Calculated density, volume per atom and formation energy of crystals of space group P-3m1

Here we compare 17 crystals of space group P-3m1 by their density, volume per atom and formation energy. The values are not measured but calculated, with PBEsol in Quantum ESPRESSO. Note the difference in kind: the mean atomic mass comes from the formula, not from the calculations.

| crystal | density (g/cm³) | volume per atom (Å³) | formation energy (eV/atom) | mean atomic mass (u) |
|---|---|---|---|---|
| MgHfCu2Se4 | 5.829 | 23.00 | -0.5345 | 80.72 |
| Cs4CuRhC4 | 4.495 | 27.57 | 0.1955 | 74.61 |
| Sn3Te2Se | 6.498 | 29.40 | -0.3399 | 115.05 |
| ZnCu3Pd2 | 10.157 | 12.78 | -0.1654 | 78.14 |
| In2CuAu | 10.207 | 19.94 | -0.1221 | 122.54 |
| AlIn2Cu3O6 | 6.098 | 12.33 | -1.4098 | 45.27 |
| MgZnCdO3 | 6.492 | 10.66 | -1.6997 | 41.68 |
| TiV2MoN4 | 6.979 | 8.97 | -1.2497 | 37.72 |
| TiNbCrN3 | 6.905 | 9.41 | -1.2424 | 39.13 |
| Hg6Te5Se | 10.073 | 26.38 | -0.0606 | 160.04 |
| Sc3NiPt2 | 9.699 | 16.66 | -0.9827 | 97.29 |
| ZrHf2C3 | 10.802 | 12.41 | -0.9908 | 80.71 |
| AlAuSe2 | 8.096 | 19.58 | -0.2739 | 95.47 |
| Li2GaRhO4 | 4.623 | 11.25 | -1.4760 | 31.31 |
| Ti2NbN3 | 6.582 | 9.70 | -1.7156 | 38.44 |
| Zr3HfMo2N6 | 8.956 | 11.25 | -1.1966 | 60.68 |
| La2ScTl9 | 11.312 | 26.45 | -0.3188 | 180.18 |

No crystal in the table exceeds Sn3Te2Se in volume per atom, which reaches 29.40 Å³ there, and none falls below TiV2MoN4, at 8.97 Å³. Crystals with a larger volume per atom mostly have a higher mean atomic mass as well. An exception is Cs4CuRhC4: its volume per atom is larger than that of Sc3NiPt2 (27.57 Å³ against 16.66 Å³), yet its mean atomic mass is lower (74.61 u against 97.29 u). The 4 crystals that contain selenium have a mean volume per atom of 24.59 Å³, the others one of 14.57 Å³.